The following table gives calculated values for the Fermi velocity and density of states near the Fermi level of 11 crystals of three elements. All values come from LDA calculations performed in FLEUR. The crystal structures used in these calculations had previously been relaxed with rev-vdW-DF2.

| crystal | mean Fermi velocity (×10⁵ m/s) | DOS within 0.2 eV of the Fermi level (states/eV per atom) |
|---|---|---|
| FeCoSe2 (P-4m2) | 3.466 | 0.487 |
| MnFeSe2 (P-4m2) | 2.116 | 1.000 |
| CrFeSe2 (P-4m2) | 2.403 | 0.636 |
| PtTeSe (P3m1) | 5.176 | 0.351 |
| ReSeS (R3m) | 3.302 | 0.741 |
| CrAsCl (P3m1) | 1.456 | 1.438 |
| HgSbAs (R3m) | 6.381 | 0.235 |
| LiGaTe2 (R3m) | 5.723 | 0.445 |
| VGaGe2 (R3m) | 4.461 | 0.682 |
| CrSbCl (P3m1) | 2.259 | 0.886 |
| BeSiAs2 (P-6m2) | 6.835 | 0.498 |

A higher Fermi velocity is usually accompanied by a lower density of states near the Fermi level in this table. An exception is BeSiAs2 compared with PtTeSe. Its Fermi velocity is higher: 6.835 ×10⁵ m/s versus 5.176 ×10⁵ m/s. Its density of states near the Fermi level is higher: 0.498 states/eV per atom versus 0.351 states/eV per atom.